Mean nearest-neighbour distance, density of states near the Fermi level and density in a set of crystals of four elements

Listed here are 19 crystals of four elements together with their mean nearest-neighbour distance, density of states near the Fermi level and density. The values come from PBEsol calculations run in VASP 6.6.1.

| crystal | structure | mean nearest-neighbour distance (Å) | DOS within 0.2 eV of the Fermi level (states/eV per atom) | density (g/cm³) |
|---|---|---|---|---|
| Nb2MoSi5Ge | Cm | 2.643 | 0.27 | 6.37 |
| Co2NiPbO4 | P2/m | 1.935 | 0.37 | 8.60 |
| CaNiAuP2 | I-4m2 | 2.473 | 0.28 | 7.39 |
| ZrHf2SiC2 | P3m1 | 2.352 | 0.26 | 9.59 |
| TiAl3NiPt | Amm2 | 2.632 | 0.51 | 7.59 |
| NbWSiC | R3m | 2.261 | 0.77 | 9.82 |
| NbAl2Ni4Mo | P4/mmm | 2.539 | 0.60 | 7.79 |
| Ni6Sn2BiSb | Pmm2 | 2.483 | 0.52 | 9.83 |
| Ba2SrRuS6 | R-3 | 2.549 | 0.97 | 4.37 |
| ZrHfTi2Si4 | Pmm2 | 2.603 | 0.44 | 6.18 |
| NiPb2TeSe2 | P3m1 | 2.749 | 0.53 | 8.74 |
| Ta4AlInC2 | P-6m2 | 2.356 | 0.39 | 12.55 |
| TiTaNb2N4 | P4/mmm | 2.135 | 0.45 | 9.55 |
| Ca3Zr3Sn2C2 | P-4m2 | 2.500 | 0.50 | 5.30 |
| CdHgSn2S4 | P3m1 | 2.671 | 0.20 | 5.48 |
| GaAuAsP | Pmm2 | 2.370 | 0.35 | 7.18 |
| BaAl2PbO6 | P4/mmm | 2.049 | 0.55 | 7.33 |
| ZrHf2CN2 | Imm2 | 2.253 | 0.26 | 11.45 |
| AlB3Sb2N2 | Cm | 1.779 | 0.22 | 5.32 |

The density of states near the Fermi level is highest for Ba2SrRuS6 and lowest for CdHgSn2S4, with values of 0.97 states/eV per atom and 0.20 states/eV per atom. No clear trend links the mean nearest-neighbour distance to the density of states near the Fermi level in the data shown.